This table gives calculated mean nearest-neighbour distance, band gap, electron affinity and energy above the bulk for 9 sheets that contain bismuth. The method is r2SCAN+rVV10, and the calculations were done in VASP 6.6.1.

```
crystal            form  mean nearest-neighbour distance (Å)  band gap (eV)  electron affinity (eV)  energy above the bulk (J/m²)
PbBi2Te4       2 layers                                3.133          0.925                     4.3                          0.30
Bi2Te3     single layer                                3.097          1.296                     4.3                          0.29
BiSbTeSe2      2 layers                                2.902          0.908                     4.7                          0.31
Bi2Se2S    single layer                                2.870          1.225                     5.0                          0.29
Ge2Bi2Se5      2 layers                                2.826          0.688                     4.8                          0.29
Bi2S3      single layer                                2.775          1.410                     5.2                          0.27
Bi2BrClO2  single layer                                2.584          2.960                     4.6                          0.36
AgBiP2Se6      2 layers                                2.327          1.772                     4.0                          0.28
NbSn2BiO6  single layer                                2.065          3.036                     2.8                          0.25
```

PbBi2Te4 has the largest mean nearest-neighbour distance in the table, 3.133 Å. The smallest mean nearest-neighbour distance belongs to NbSn2BiO6, at 2.065 Å. In most pairs of crystals, the one with the larger mean nearest-neighbour distance has the smaller band gap. Compare Bi2Te3 with Ge2Bi2Se5. With 3.097 Å against 2.826 Å, Bi2Te3 has the larger mean nearest-neighbour distance. Its band gap, however, is larger, at 1.296 eV against 0.688 eV.